In what follows, 14 crystals that contain iridium are compared by their mean nearest-neighbour distance and density, all calculated with r2SCAN in VASP 6.6.1.

```
crystal	structure	mean nearest-neighbour distance (Å)	density (g/cm³)
PtIr5W6	Pmm2	2.7224	20.84
HfIr2	cubic Laves	2.7505	18.78
CeIr3	R-3m	2.7491	16.68
Ni5IrWMo	Amm2	2.5184	13.02
Ni3IrRu4	Fmm2	2.5641	12.67
IrMoGe2	P2_1	2.4745	11.84
TaIrO4	Pmn2_1	1.9615	10.59
LaIrGe	I4_1md	2.6700	9.84
LaIrGe3	I4mm	2.5957	9.13
Ti2CoIrSb2	P-4m2	2.5718	9.04
Ti4IrW3Si8	Pm	2.4787	8.44
Ni6Ir2Si7Ge	Pm	2.3105	8.17
Na2IrO3	C2/m	2.1207	7.02
Ni3IrSi8	R-3m	2.3394	6.04
```

At the top of the range in mean nearest-neighbour distance stands HfIr2 with 2.7505 Å, while TaIrO4, with 1.9615 Å, sits at the bottom. A larger mean nearest-neighbour distance is, for the most part, accompanied by a higher density. For LaIrGe, the mean nearest-neighbour distance of 2.6700 Å exceeds the 2.5184 Å of Ni5IrWMo, yet its density is lower, 9.84 g/cm³ against 13.02 g/cm³, contrary to the trend. Ti2CoIrSb2 and IrMoGe2 likewise run against the tendency, since Ti2CoIrSb2 combines a larger mean nearest-neighbour distance (2.5718 Å versus 2.4745 Å for IrMoGe2) with a density of 9.04 g/cm³, which is lower than the 11.84 g/cm³ found for IrMoGe2. As with any calculations of this type, they do not establish that all of these crystals can be made, and some exist only on paper.